### Crystals that contain nitrogen: calculated effective hole mass, formation energy and minimum direct gap

The table below lists the effective hole mass, formation energy and minimum direct gap of 16 crystals that contain nitrogen. All values were calculated with PBEsol in Quantum ESPRESSO 7.5.

```
crystal,structure,hole mass (mₑ),formation energy (eV/atom),minimum direct gap (eV)
YSc6InN8,C2/m,0.39,-1.75,0.3
YAlN2,I4_1/amd,0.44,-1.36,1.1
TaN,I4_1md,0.17,-1.33,0.9
YAl4GaN6,P3m1,0.85,-1.24,2.5
TiSi5N8,F-43m,0.83,-1.15,3.2
YAl4Ga3N8,Cm,3.21,-1.08,2.6
YAl2InN4,Cm,1.58,-0.98,1.9
Si2GeN4,R3m,0.85,-0.82,2.6
KYMgN2,P-4m2,2.43,-0.73,1.6
Sc2Ga3BiN6,P3m1,0.48,-0.59,1.6
ScGaIn2N4,Pm,0.39,-0.57,1.0
InAlN2,C2,0.34,-0.57,1.0
V3Ga3N8,Pm,1.46,-0.56,0.9
Al3Ga2P4N,Cm,0.31,-0.54,1.1
AlGaIn2N4,I-4,0.32,-0.52,0.9
Ga2InN3,R3,0.28,-0.37,0.8
```

In most cases, a crystal whose minimum direct gap is larger also has an effective hole mass that is larger. Not every crystal fits this picture. For TiSi5N8 the minimum direct gap is 3.2 eV, which is larger than the 1.6 eV of KYMgN2, but for KYMgN2 the effective hole mass is 2.43 mₑ, and that of TiSi5N8, 0.83 mₑ, is smaller.